## Crystals of three elements: calculated density, mean nearest-neighbour distance, bulk modulus and density of states near the Fermi level

Here I collect 11 crystals of three elements and give their density, mean nearest-neighbour distance, bulk modulus and density of states near the Fermi level, each calculated with PBE using CP2K 2026.2.

```
crystal           density (g/cm³)  mean nearest-neighbour distance (Å)  bulk modulus (GPa)  DOS within 0.2 eV of the Fermi level (states/eV per atom)
SrTiSi2 (Pmc2_1)              3.5                                2.644               56.67                                                        0.9
Al2AsN (P3m1)                 3.6                                2.064               94.16                                                        0.1
LiPbP (P4_2/mmc)              5.1                                2.561               35.85                                                        0.2
GeSn2Pb (Pmm2)                6.1                                2.800               34.38                                                        0.2
SiGePb2 (R3m)                 6.7                                2.733               37.98                                                        0.1
AlInCu2 (P2/m)                6.8                                2.658               78.32                                                        0.3
GeSn2Pb5 (Pmm2)               7.2                                2.878               29.35                                                        0.2
Zr3InN4 (Pm-3m)               7.3                                2.331              210.22                                                        0.3
HgPbTe2 (R-3m)                8.5                                3.154               40.37                                                        0.3
TaNbP2 (Pmm2)                 8.7                                2.541              192.93                                                        0.2
VWSi2 (Pmmm)                  8.8                                2.521              199.16                                                        0.7
```

- The bulk modulus ranges from 29.35 GPa for GeSn2Pb5 to 210.22 GPa for Zr3InN4.
- A larger mean nearest-neighbour distance usually goes with a lower bulk modulus here.
- AlInCu2 and LiPbP go against this: with 2.658 Å against 2.561 Å, AlInCu2 has the larger mean nearest-neighbour distance, while its bulk modulus (78.32 GPa) is higher than that of LiPbP (35.85 GPa).
- The mean bulk modulus is 35.59 GPa for the 5 crystals that contain lead and 138.58 GPa for all other crystals here.